In this table you will find 16 films that contain magnesium. I computed their minimum direct gap and mean nearest-neighbour distance with PBEsol, running VASP 6.6.1.

| crystal | crystal structure | film | minimum direct gap (eV) | mean nearest-neighbour distance (Å) |
|---|---|---|---|---|
| CaMgC2N4(010) | C2/m | 8.6 Å | 3.17 | 1.487 |
| MgTaNbO6(100) | P-42_1m | 7.1 Å | 2.81 | 1.909 |
| Mg2ZnBeO4(110) | – | 8 Å, Be at the surface | 2.99 | 1.938 |
| MgO(10-10) | – | 14 Å, Mg at the surface | 3.02 | 1.942 |
| MgSnO3(0001) | R-3 | 9.4 Å | 3.16 | 1.993 |
| Mg2Sn3O8(100) | C2/m | 14.8 Å | 2.60 | 2.016 |
| MgS(10-10) | wurtzite | 3.5 Å | 3.71 | 2.359 |
| Mg5TeS4(100) | I-4m2 | 6.2 Å | 1.81 | 2.432 |
| Mg2Zn2Te3S(010) | Cm | 8.5 Å | 2.23 | 2.479 |
| Mg3TeSeS(100) | Imm2 | 6.4 Å | 2.10 | 2.509 |
| MgCd3Se3S(11-20) | R3m | 6.4 Å | 1.79 | 2.527 |
| Mg2SeS(100) | Pmmn | 5.6 Å | 0.44 | 2.556 |
| MgHg2Te2S(11-20) | P3m1 | 4.5 Å | 1.70 | 2.575 |
| MgCdS2(110) | P4/mmm | 15.9 Å | 1.14 | 2.611 |
| Mg2Ge(111) | antifluorite | 11.0 Å | 0.79 | 2.716 |
| MgTe(110) | rock salt | 12.5 Å | 0.59 | 2.828 |

- As a rough rule, the larger the minimum direct gap, the smaller the mean nearest-neighbour distance, with some exceptions.
- I would point to MgS(10-10) and MgTaNbO6(100) as a case that goes against this. Although MgS(10-10) has the larger minimum direct gap (3.71 eV, compared with 2.81 eV), its mean nearest-neighbour distance (2.359 Å) is larger than that of MgTaNbO6(100) (1.909 Å).
- If we sort the table by mean nearest-neighbour distance, CaMgC2N4(010) comes at one end with 1.487 Å and MgTe(110) at the other with 2.828 Å.